We compute the densities of 14 crystals that contain copper with PBEsol+D3(BJ), using SIESTA 5.4.2, and collect the results in the table below. The mean atomic mass column reflects the composition only and is not a result of the calculations.

| crystal | density (g/cm³) | mean atomic mass (u) |
|---|---|---|
| LiCuS (half-Heusler) | 4.3 | 34.2 |
| CuCl (zinc blende) | 4.5 | 49.5 |
| GaCuS2 (I-42d) | 4.5 | 49.3 |
| Cu3AsS4 (Pmn2_1) | 4.7 | 49.2 |
| CdCu2SnS4 (I-42m) | 5.0 | 60.8 |
| Cu2Se (Pn-3m) | 5.1 | 68.7 |
| CuCl (rock salt) | 5.4 | 49.5 |
| GaCuTeS (R3m) | 5.6 | 73.2 |
| ZnCu2GeSe4 (I-4) | 5.6 | 72.6 |
| GaCuSe2 (I-42d) | 5.6 | 72.8 |
| Cu2ZnSnSe4 (I-4) | 5.8 | 78.4 |
| CdCu2SnSe4 (I-4) | 5.8 | 84.3 |
| GaCuTe2 (I-42d) | 6.1 | 97.1 |
| Cu2HgSnSe4 (I-4) | 6.5 | 95.3 |

The mean atomic mass and the density follow a common trend: where the mean atomic mass is higher, the density is usually higher too. One exception is CuCl (zinc blende): its mean atomic mass is higher than that of Cu3AsS4 (49.5 u against 49.2 u), yet its density is lower (4.5 g/cm³ against 4.7 g/cm³). Density is the mean atomic mass divided by the volume per atom. In CuCl (zinc blende) each atom occupies 18.314 Å³, against 17.410 Å³ in Cu3AsS4, and this more than compensates for the heavier atoms, so CuCl (zinc blende) is the less dense crystal. The density grows steadily through GaCuS2 4.5 g/cm³, GaCuSe2 5.6 g/cm³, GaCuTe2 6.1 g/cm³, where a single element descends its group.